Computed density, formation energy and lattice parameter a for a set of crystals of space group I-42d that contain antimony

I calculated the density, formation energy and lattice parameter a of 11 crystals of space group I-42d that contain antimony with PET-OMAD-S, using UPET, and the values are collected below.

```json
[
  {"crystal": "MgSiSb2", "density (g/cm³)": 4.122, "formation energy (eV/atom)": -0.023, "a (Å)": 6.38},
  {"crystal": "BSi2Sb", "density (g/cm³)": 4.316, "formation energy (eV/atom)": 0.112, "a (Å)": 5.32},
  {"crystal": "MgGeSb2", "density (g/cm³)": 4.547, "formation energy (eV/atom)": -0.040, "a (Å)": 6.40},
  {"crystal": "GaAlSb2", "density (g/cm³)": 4.900, "formation energy (eV/atom)": -0.118, "a (Å)": 6.13},
  {"crystal": "InAlSb2", "density (g/cm³)": 5.051, "formation energy (eV/atom)": -0.095, "a (Å)": 6.34},
  {"crystal": "ZnSiSb2", "density (g/cm³)": 5.168, "formation energy (eV/atom)": 0.046, "a (Å)": 6.03},
  {"crystal": "ZnGeSb2", "density (g/cm³)": 5.637, "formation energy (eV/atom)": 0.023, "a (Å)": 6.09},
  {"crystal": "GaInSb2", "density (g/cm³)": 5.656, "formation energy (eV/atom)": -0.095, "a (Å)": 6.33},
  {"crystal": "In2SbAs", "density (g/cm³)": 5.659, "formation energy (eV/atom)": -0.130, "a (Å)": 6.31},
  {"crystal": "ZnSnSb2", "density (g/cm³)": 5.736, "formation energy (eV/atom)": -0.021, "a (Å)": 6.27},
  {"crystal": "CuSbN2", "density (g/cm³)": 6.741, "formation energy (eV/atom)": 0.490, "a (Å)": 4.72}
]
```

In general, where the formation energy is higher, the lattice parameter a tends to be smaller. MgSiSb2 and GaAlSb2 go against this. MgSiSb2 has the higher formation energy of the two (-0.023 eV/atom against -0.118 eV/atom), but its lattice parameter a of 6.38 Å is larger than the 6.13 Å of GaAlSb2.

The largest lattice parameter a I found is that of MgGeSb2 (6.40 Å). The smallest lattice parameter a is that of CuSbN2 (4.72 Å). I see a steady rise in the lattice parameter a along ZnSiSb2 6.03 Å, ZnGeSb2 6.09 Å, ZnSnSb2 6.27 Å, a series in which one element moves down its group.